Calculated outward shift of the neighbours and maximum shift of a host atom of point defects in crystals that contain iron

Each row of the table is one of 13 point defects in crystals that contain iron. The columns give the outward shift of the neighbours and maximum shift of a host atom. These are results of r2SCAN calculations in the unnamed code.

| crystal | crystal structure | defect | mean outward shift of neighbours (Å) | max. shift of a host atom (Å) |
|---|---|---|---|---|
| Zr2Fe | I4/mcm | Fe vacancy, cell of 23 atoms | 0.033 | 0.1 |
| FeCoNi2B4 | Pm | Ni-on-B antisite (site 3 of 4), cell of 32 atoms | 0.032 | 0.2 |
| FeNiSb | R3m | Sb vacancy, cell of 23 atoms | 0.025 | 0.1 |
| Fe4Si3Ge | R3 | Si-on-Fe antisite (next to 6 Fe, 1 Ge and 6 Si), cell of 32 atoms | 0.019 | 0.2 |
| FeCo8Ni3 | P-31m | Fe-on-Ni antisite (site 1 of 2), cell of 36 atoms | 0.006 | 0.0 |
| Al2Fe | Fddd | Fe vacancy, cell of 47 atoms | 0.000 | 0.1 |
| MnFe3 | P-6m2 | Fe vacancy (next to 12 Fe), cell of 35 atoms | −0.007 | 0.0 |
| Nb2FePtSn2 | I-42d | Nb vacancy, cell of 23 atoms | −0.008 | 0.2 |
| Ba3FeBi2O9 | P-3m1 | O vacancy (next to 1 Fe), cell of 29 atoms | −0.010 | 0.5 |
| FeNi6Pt | Fm-3m | Ni-on-Pt antisite, cell of 32 atoms | −0.041 | 0.0 |
| LaFeSi | P4/nmm | Fe vacancy, cell of 23 atoms | −0.044 | 0.1 |
| TiFe4Si3 | P4/mmm | Si-on-Ti antisite, cell of 32 atoms | −0.050 | 0.0 |
| Al3Fe2 | I4/mmm | Fe vacancy, cell of 24 atoms | −0.068 | 0.1 |

The largest outward shift of the neighbours in the table belongs to the Fe vacancy in Zr2Fe, at 0.033 Å. The smallest belongs to the Fe vacancy in Al3Fe2, at −0.068 Å. Compare the maximum shift of a host atom with the outward shift of the neighbours. No clear pattern appears.